Calculated maximum atomic spin moment and density of states near the Fermi level of crystals of two elements

I ran HSE06 calculations in the unnamed code for 9 crystals of two elements, and the table below gives the maximum atomic spin moment and density of states near the Fermi level that came out of them. I should add that the structures used here had already been relaxed with PBEsol.

```
crystal	max. spin moment of an atom (μB)	DOS within 0.2 eV of the Fermi level (states/eV per atom)
FeNi3 (Cu3Au type)	3.52	0.23
MnAl (P4/mmm)	3.49	0.48
Mn3As (Pm-3n)	3.39	0.52
FeBi2 (I4/mcm)	3.07	0.42
Fe3As (Pm-3n)	3.06	0.25
Fe2B (I4/mcm)	2.71	0.21
Ti2Co (I4/mmm)	1.53	0.54
InNi3 (P6_3/mmc)	0.62	0.37
AlNi3 (Cu3Au type)	0.51	0.21
```

In this set of crystals, knowing the density of states near the Fermi level tells you little about the maximum atomic spin moment. Of all the crystals in the table, FeNi3 has the largest maximum atomic spin moment, at 3.52 μB, while AlNi3 has the smallest, at 0.51 μB. The 3 crystals that contain nickel have a mean maximum atomic spin moment of 1.55 μB, while the others average 2.88 μB.